Below are 17 crystals that contain tin. Their elastic constant C33 and Debye temperature were computed at the PET-OMat-S level with UPET.

| crystal | structure | C33 (GPa) | elastic Debye temperature (K) |
|---|---|---|---|
| Si5SnC6 | P31m | 469.8 | 914.84 |
| Si2SnC3 | P3m1 | 417.3 | 745.98 |
| TaSi5SnC5 | P3 | 393.6 | 595.76 |
| Si4GeSn2C5 | P3m1 | 296.1 | 558.27 |
| Li2WSnO6 | R3 | 246.2 | 556.71 |
| K2WSnO6 | P4/mmm | 203.8 | 547.96 |
| Ti2MnSnO6 | R3 | 157.6 | 363.31 |
| SiSn | wurtzite | 125.5 | 306.71 |
| MgSnPbS3 | P3m1 | 99.2 | 270.11 |
| CoCuSn2 | P-3m1 | 155.7 | 262.76 |
| ZnSnAs2 | I-42d | 75.9 | 255.05 |
| LaOs3Sn2 | P6/mmm | 321.6 | 251.68 |
| AuPd2Sn | P4/mmm | 157.8 | 198.47 |
| Ni3Au5Sn8 | P-3m1 | 150.5 | 196.75 |
| GaSnTe2 | P4/mmm | 76.5 | 180.53 |
| InAgSn | P3m1 | 86.0 | 157.31 |
| AgAuSn2 | P-3m1 | 128.9 | 142.60 |

Of all the crystals, Si5SnC6 has the highest Debye temperature, with 914.84 K. At the other end stands AgAuSn2, with 142.60 K. Compare any two crystals in the table. In most cases, the one with the higher elastic constant C33 also has the higher Debye temperature.

LaOs3Sn2 and Ti2MnSnO6 run against this tendency. Although LaOs3Sn2 has the higher elastic constant C33 (321.6 GPa, compared with 157.6 GPa for Ti2MnSnO6), its Debye temperature of 251.68 K is lower than the 363.31 K of Ti2MnSnO6. We now average the Debye temperature over two groups. For the 4 crystals that contain carbon, the mean is 703.71 K. For all others it is 283.84 K.